# Crystals that contain bismuth: volume per atom, density and density of states near the Fermi level

For 7 crystals that contain bismuth, the table gives the volume per atom, density and density of states near the Fermi level as calculated with PW91. The calculations were run in Quantum ESPRESSO 7.5. The mean atomic mass is given by the formula alone, so it is not a calculated result.

```
crystal         structure  volume per atom (Å³)  density (g/cm³)  mean atomic mass (u)  DOS within 0.2 eV of the Fermi level (states/eV per atom)
LuBi            rock salt                29.978             10.6                191.97                                                       0.14
YBi             rock salt                31.672              7.8                148.94                                                       0.15
CuBi            NiAs type                21.894             10.3                136.26                                                       0.41
ScBi            rock salt                27.297              7.7                126.97                                                       0.20
TlBiO3   cubic perovskite                15.968              9.6                 92.27                                                       0.41
RbBiO3   cubic perovskite                16.143              7.0                 68.49                                                       0.48
KBiO3    cubic perovskite                15.589              6.3                 59.21                                                       0.43
```

Crystals with a higher density of states near the Fermi level mostly have a lower mean atomic mass. This does not hold for CuBi and ScBi. Although CuBi has a higher density of states near the Fermi level, 0.41 states/eV per atom against 0.20 states/eV per atom, its mean atomic mass of 136.26 u is higher than the 126.97 u of ScBi. For the 3 crystals that have the rock-salt structure, the average density of states near the Fermi level is 0.16 states/eV per atom. For all the others it is 0.43 states/eV per atom. RbBiO3 has the highest density of states near the Fermi level in the table, 0.48 states/eV per atom, and LuBi the lowest, 0.14 states/eV per atom.